Maximum shift of a host atom, defect formation energy and outward shift of the neighbours for a set of point defects in crystals that contain indium

Below are the maximum shift of a host atom, defect formation energy and outward shift of the neighbours of 16 point defects in crystals that contain indium. They come from PBE calculations in VASP.

```
crystal      crystal structure                                             defect  max. shift of a host atom (Å)  defect formation energy (eV)  mean outward shift of neighbours (Å)
Al3Ga2InN6                  Cm         Al vacancy (site 3 of 3), cell of 35 atoms                            0.3                         8.777                                   0.3
In2CdO4                 spinel                       In vacancy, cell of 27 atoms                            0.3                         8.267                                   0.2
GaIn2BiO6                   R3         In vacancy (site 1 of 2), cell of 29 atoms                            0.6                         5.282                                   0.2
GaIn2Te3                 P-3m1                       In vacancy, cell of 23 atoms                            0.2                         0.425                                   0.1
Al3In2SbAs4                R3m  Al-on-As antisite (site 3 of 4), cell of 30 atoms                            0.2                         2.407                                   0.0
In3Sb2P                   P3m1  In-on-Sb antisite (site 1 of 2), cell of 24 atoms                            0.1                         1.146                                   0.0
AlGaInP3                  P3m1                Ga-on-Al antisite, cell of 24 atoms                            0.0                         0.436                                   0.0
GaInSbAs                   R3m                As-on-In antisite, cell of 28 atoms                            0.0                         1.486                                   0.0
AlIn4As5                   R3m         As vacancy (site 4 of 5), cell of 29 atoms                            0.9                         3.202                                   0.0
In                         fcc                       In vacancy, cell of 26 atoms                            0.1                         0.411                                  -0.1
Al2Ga3InP6                  Cm          P vacancy (site 6 of 6), cell of 23 atoms                            0.2                         3.308                                  -0.1
Al3In3As5P                Pmm2         As vacancy (site 5 of 5), cell of 23 atoms                            0.9                         3.600                                  -0.1
GaInAg2S4                  I-4         Ag vacancy (site 2 of 2), cell of 31 atoms                            0.1                         1.086                                  -0.1
GaIn3Sb3P                 Pmm2         Sb vacancy (site 2 of 3), cell of 31 atoms                            0.7                         1.763                                  -0.2
AlGa2InO6                   Cm         O vacancy (next to 1 Ga), cell of 29 atoms                            0.3                         3.566                                  -0.3
GaInAsP                   P3m1        In vacancy (next to 4 As), cell of 35 atoms                            0.5                         2.441                                  -0.4
```

The defect formation energy ranges from 0.411 eV for the In vacancy in In to 8.777 eV for the Al vacancy in Al3Ga2InN6. The defect formation energy largely follows the maximum shift of a host atom. Crystals with a larger maximum shift of a host atom mostly show a higher defect formation energy. The As vacancy in AlIn4As5 and the Al vacancy in Al3Ga2InN6 go against this trend. The maximum shift of a host atom of the As vacancy in AlIn4As5 is larger (0.9 Å against 0.3 Å). Yet its defect formation energy is lower: 3.202 eV against 8.777 eV. The mean defect formation energy is 5.705 eV among the 3 crystals that contain oxygen and 2.345 eV among the remaining ones. The defects are neutral, and their energies are given for exchange of atoms with the pure elements.